A table of band gap and effective hole mass for crystals that contain yttrium

The table lists the band gap and effective hole mass of 9 crystals that contain yttrium, calculated with mBJ in VASP. The calculations used crystal structures that had been relaxed beforehand with r2SCAN.

| crystal | structure | band gap (eV) | hole mass (mₑ) |
|---|---|---|---|
| LuYTa2O8 | C2 | 5.3 | 2.42 |
| YTaNbAlO8 | P2 | 4.2 | 2.33 |
| YScAl4N6 | Cm | 3.5 | 1.54 |
| YScIn2N4 | P4mm | 1.6 | 0.81 |
| YSc4In3N8 | Pm | 1.9 | 0.79 |
| YScAlN3 | P3m1 | 1.3 | 0.50 |
| Y2Mg3Sb4 | P-43m | 1.5 | 0.46 |
| YScAlN3 | Imm2 | 1.5 | 0.45 |
| YSc2Al3N6 | P2/m | 1.7 | 0.41 |

The band gap of LuYTa2O8, 5.3 eV, is the largest value in the table, and that of YScAlN3 (P3m1), 1.3 eV, is the smallest. As a tendency, the effective hole mass increases with the band gap, so crystals with a larger band gap mostly show a larger effective hole mass. Compared with YScAlN3 (P3m1), YSc2Al3N6 has a larger band gap (1.7 eV against 1.3 eV) but a smaller effective hole mass (0.41 mₑ against 0.50 mₑ), which runs against the trend. The 6 crystals that contain scandium have a mean band gap of 1.9 eV, while the others have one of 3.7 eV.